This table gives the minimum optical phonon frequency, density of states near the Fermi level, bulk modulus and maximum zone-centre phonon frequency without LO shift of 6 crystals of space group P-6m2 that contain carbon. The values are results of calculations with PBEsol in GPAW.

| crystal | min. optical phonon at Γ (cm⁻¹) | DOS within 0.2 eV of the Fermi level (states/eV per atom) | bulk modulus (GPa) | max. phonon at Γ, no LO shift (cm⁻¹) |
|---|---|---|---|---|
| TaW2C3 | 127.5 | 0.35 | 372.7 | 725.6 |
| KAgMo2C2 | 58.9 | 0.61 | 112.0 | 623.3 |
| Ga3InC3 | 71.4 | 0.27 | 129.6 | 671.7 |
| Ge3C | 48.2 | 0.24 | 89.4 | 798.7 |
| W2MoC3 | 152.8 | 0.18 | 397.0 | 734.8 |
| Ti4AlCdC2 | 77.9 | 0.52 | 137.1 | 662.3 |

The maximum zone-centre phonon frequency without LO shift and the density of states near the Fermi level tend to move in opposite directions. Where the maximum zone-centre phonon frequency without LO shift is higher, the density of states near the Fermi level is mostly lower. TaW2C3 is an exception. Its maximum zone-centre phonon frequency without LO shift is higher than that of Ga3InC3 (725.6 cm⁻¹ against 671.7 cm⁻¹). Yet its density of states near the Fermi level, 0.35 states/eV per atom, is higher than that of Ga3InC3, 0.27 states/eV per atom. The density of states near the Fermi level reaches its maximum for KAgMo2C2 and its minimum for W2MoC3. The two values are 0.61 states/eV per atom and 0.18 states/eV per atom.